The table below gives the calculated minimum direct gaps of 9 crystals of space group Fm-3m, obtained with PBE0@PBE in GPAW. The crystal structures had been relaxed beforehand with r2SCAN. The mean atomic mass follows from the formula alone and needs no calculation.

| crystal | mean atomic mass (u) | minimum direct gap (eV) |
|---|---|---|
| BaCaZr2O6 | 46 | 5.84 |
| K2SiF6 | 24 | 10.69 |
| Cs2LiLaBr6 | 89 | 6.35 |
| Cs2SnBr6 | 96 | 3.23 |
| ZrSnPb2O6 | 72 | 4.35 |
| Rb2SnBr6 | 85 | 3.05 |
| K2SnBr6 | 75 | 2.99 |
| Rb2NaAlF6 | 33 | 10.28 |
| Na3YCl6 | 37 | 5.92 |

- The largest minimum direct gap belongs to K2SiF6 (10.69 eV), the smallest minimum direct gap to K2SnBr6 (2.99 eV).
- Crystals with a higher mean atomic mass tend to have a smaller minimum direct gap.
- Compare Cs2LiLaBr6 and ZrSnPb2O6: 89 u against 72 u for the mean atomic mass, but 6.35 eV against 4.35 eV for the minimum direct gap, so the minimum direct gap of Cs2LiLaBr6 is larger despite its higher mean atomic mass.
- The minimum direct gap increases step by step along K2SnBr6 2.99 eV, Rb2SnBr6 3.05 eV, Cs2SnBr6 3.23 eV, in which only one element changes down its group.